### Outward shift of the neighbours, maximum gap near the Fermi level and maximum shift of a host atom of point defects in crystals that contain oxygen

Here are 12 point defects in crystals that contain oxygen, each with its outward shift of the neighbours, maximum gap near the Fermi level and maximum shift of a host atom. The numbers come from calculations with PBEsol, run in the unnamed plane-wave code.

\begin{tabular}{lrrrrr}
\hline
crystal & crystal structure & defect & mean outward shift of neighbours (Å) & max. gap near the Fermi level (eV) & max. shift of a host atom (Å) \\
\hline
Ba2TaBiO6 & R-3 & Ta-on-Ba antisite, cell of 40 atoms & -0.8 & 1.76 & 0.9 \\
ZrTiO4 & Pmc2\_1 & Ti-on-Zr antisite, cell of 24 atoms & -0.1 & 2.71 & 0.4 \\
AlIn2Cu3O6 & C2/m & O vacancy (next to 2 Al, 1 Cu and 1 In), cell of 35 atoms & -0.1 & 1.18 & 0.7 \\
SrSb2O6 & P-31m & O vacancy, cell of 26 atoms & -0.1 & 1.65 & 0.2 \\
MgZnO2 & P4/mmm & O vacancy (next to 4 Mg and 2 Zn), cell of 31 atoms & 0.0 & 1.50 & 0.2 \\
HfO2 & Pca2\_1 & O vacancy (4-fold site), cell of 23 atoms & 0.0 & 2.31 & 0.1 \\
MgO & rock salt & O vacancy, cell of 53 atoms & 0.0 & 2.47 & 0.0 \\
Bi2SO2 & I4/mmm & S vacancy, cell of 24 atoms & 0.0 & 0.69 & 0.1 \\
Sc2SeO2 & I4/mmm & O vacancy, cell of 24 atoms & 0.0 & 0.99 & 0.1 \\
Mg2ZnO3 & P-3m1 & Zn-on-Mg antisite, cell of 24 atoms & 0.0 & 2.61 & 0.0 \\
HfTiO4 & Pc & Hf-on-Ti antisite, cell of 24 atoms & 0.1 & 3.06 & 0.2 \\
HfSn3O8 & C222 & Sn vacancy (site 2 of 2), cell of 35 atoms & 0.2 & 2.16 & 0.4 \\
\hline
\end{tabular}

For this set of crystals, the outward shift of the neighbours does not track the maximum gap near the Fermi level. The maximum gap near the Fermi level is largest for the Hf-on-Ti antisite in HfTiO4 (3.06 eV) and smallest for the S vacancy in Bi2SO2 (0.69 eV). The 3 crystals that contain hafnium have a mean maximum gap near the Fermi level of 2.51 eV. The others average 1.73 eV.